**Ionisation energy, minimum direct gap and mean nearest-neighbour distance for films that contain aluminium**

Below are 8 films that contain aluminium with their ionisation energy, minimum direct gap and mean nearest-neighbour distance. All values come from PBEsol calculations run in the unnamed plane-wave code.

| crystal | crystal structure | film | ionisation energy (eV) | minimum direct gap (eV) | mean nearest-neighbour distance (Å) |
|---|---|---|---|---|---|
| Sc4AlGaN6(010) | C2/m | 9.2 Å | 3.513 | 1.07 | 2.049 |
| ScAlN2(110) | P4/mmm | 4.3 Å | 3.538 | 1.09 | 2.039 |
| YAlInN3(11-20) | P3m1 | 8.1 Å | 3.954 | 0.99 | 2.047 |
| Al4SbP3(11-20) | R3m | 9.9 Å | 4.994 | 0.67 | 2.382 |
| AlGa2In3As3P3(010) | Cm | 12.2 Å | 5.043 | 1.13 | 2.435 |
| Al3GaP2N2(11-20) | P3m1 | 8.7 Å | 5.117 | 0.96 | 2.036 |
| GaAlAs2(11-20) | R3m | 14.0 Å | 5.127 | 1.07 | 2.440 |
| LiAlO2(11-20) | R-3m | 8.4 Å | 5.868 | 3.57 | 1.876 |

The mean nearest-neighbour distance is largest for GaAlAs2(11-20) and smallest for LiAlO2(11-20), with values of 2.440 Å and 1.876 Å. We see no clear link between the mean nearest-neighbour distance and the minimum direct gap among these crystals.